## Density, volume per atom and band gap of crystals that contain oxygen

We ran optB86b-vdW calculations in VASP 6.6.1 on 10 crystals that contain oxygen, and what you see in the table are the resulting density, volume per atom and band gap.

| crystal | density (g/cm³) | volume per atom (Å³) | band gap (eV) |
|---|---|---|---|
| SrTiO3 (cubic perovskite) | 5.1 | 12.02 | 1.81 |
| Li2GaRhO4 (P-3m1) | 4.6 | 11.40 | 0.66 |
| Ba2RuSnO6 (Fm-3m) | 7.1 | 13.75 | 0.00 |
| CdHg3O4 (Pm) | 10.3 | 15.64 | 0.43 |
| SiGePb2O8 (Cmm2) | 7.8 | 11.46 | 0.00 |
| CaCd3O4 (Pm-3m) | 6.8 | 13.38 | 0.00 |
| GeO (P4/nmm) | 5.2 | 14.22 | 0.99 |
| HfTi3O8 (Cmmm) | 6.5 | 9.65 | 1.19 |
| Li2AlRhO4 (P-3m1) | 4.0 | 10.83 | 1.28 |
| Cd3HgO4 (Pm-3m) | 9.2 | 13.64 | 0.00 |

A crystal with a larger band gap here usually has a lower density, though it isn't a strict rule. Not every crystal fits, though. CdHg3O4 has a band gap of 0.43 eV against 0.00 eV for Ba2RuSnO6, but its density, at 10.3 g/cm³, is higher than the 7.1 g/cm³ of Ba2RuSnO6. Averaged over the 3 crystals that contain cadmium, the band gap is 0.14 eV, while the others come to 0.85 eV.